Table of density of states near the Fermi level and work function for 11 films that contain silicon. The calculations were done in GPAW with LDA. The crystal structures were relaxed beforehand with PBE.

| crystal | crystal structure | film | DOS within 0.2 eV of the Fermi level (states/eV per atom) | work function (eV) |
|---|---|---|---|---|
| HfTiSi2(010) | P2_1/m | 9.3 Å | 0.50 | 4.01 |
| Ta2NbSi3Ge3(001) | C2 | 20.1 Å | 0.59 | 4.58 |
| HfTiSi2Ge2(110) | F222 | 4.4 Å | 0.61 | 4.73 |
| TiPtSi2(100) | Pmn2_1 | 6.1 Å | 0.63 | 4.83 |
| ScNbSi4(010) | Amm2 | 7.3 Å | 0.66 | 4.67 |
| CoSi2(111) | fluorite | 9.3 Å | 0.68 | 5.37 |
| TiSi(100) | Cmmm | 10.9 Å | 0.69 | 4.11 |
| CoCuSi2(010) | Pmn2_1 | 5.2 Å | 0.74 | 4.89 |
| Co6MoSi6(10-11) | P6/mmm | 11.0 Å | 0.77 | 5.12 |
| W2MoSi6(001) | Immm | 4.8 Å | 0.89 | 5.21 |
| TiTaSi4(100) | Amm2 | 3.6 Å | 1.01 | 4.84 |

CoSi2(111) comes out with the largest work function, 5.37 eV. The smallest work function belongs to HfTiSi2(010), at 4.01 eV. Density of states near the Fermi level and work function tend to go up together here: where the density of states near the Fermi level is higher, the work function is mostly larger as well. TiTaSi4(100) and CoSi2(111) don't fit this. The density of states near the Fermi level of TiTaSi4(100) is higher (1.01 states/eV per atom vs. 0.68 states/eV per atom), but its work function of 4.84 eV is smaller than the 5.37 eV of CoSi2(111). The 3 crystals that contain cobalt have a mean work function of 5.13 eV. For the others the mean is 4.62 eV.